In the following table, 8 films that contain osmium are compared by their mean nearest-neighbour distance, work function and density of states near the Fermi level. These values come from calculations with PBEsol in the unnamed plane-wave code.

| crystal | crystal structure | film | mean nearest-neighbour distance (Å) | work function (eV) | DOS within 0.2 eV of the Fermi level (states/eV per atom) |
|---|---|---|---|---|---|
| ScOs2(10-10) | P6_3/mmc | 4.5 Å | 2.59 | 3.931 | 1.486 |
| Pt4Os(10-11) | R-3m | 9.5 Å | 2.63 | 5.574 | 1.274 |
| Ti2FeOs(110) | – | 8 Å, Os at the surface | 2.53 | 4.911 | 0.848 |
| FeOsMoB4(001) | – | 12 Å, Os at the surface | 1.97 | 5.305 | 0.476 |
| Mn5Fe3Os2B10(100) | – | 7 Å, Os at the surface | 1.95 | 5.081 | 0.452 |
| RuOsB4(110) | Pmm2 | 4.9 Å | 1.87 | 5.422 | 0.390 |
| Fe5Os2Si7(110) | – | 14 Å, Os at the surface | 2.35 | 4.851 | 0.389 |
| LiOsO3(11-20) | R-3c | 7.6 Å | 1.86 | 5.240 | 0.373 |

As a rough trend, the density of states near the Fermi level is higher for crystals whose mean nearest-neighbour distance is larger. Fe5Os2Si7(110) and Mn5Fe3Os2B10(100) go against this tendency. Fe5Os2Si7(110) has the larger mean nearest-neighbour distance of the two (2.35 Å against 1.95 Å), but its density of states near the Fermi level (0.389 states/eV per atom) is lower than that of Mn5Fe3Os2B10(100) (0.452 states/eV per atom). Among these crystals, the mean nearest-neighbour distance is largest for Pt4Os(10-11) (2.63 Å) and smallest for LiOsO3(11-20) (1.86 Å).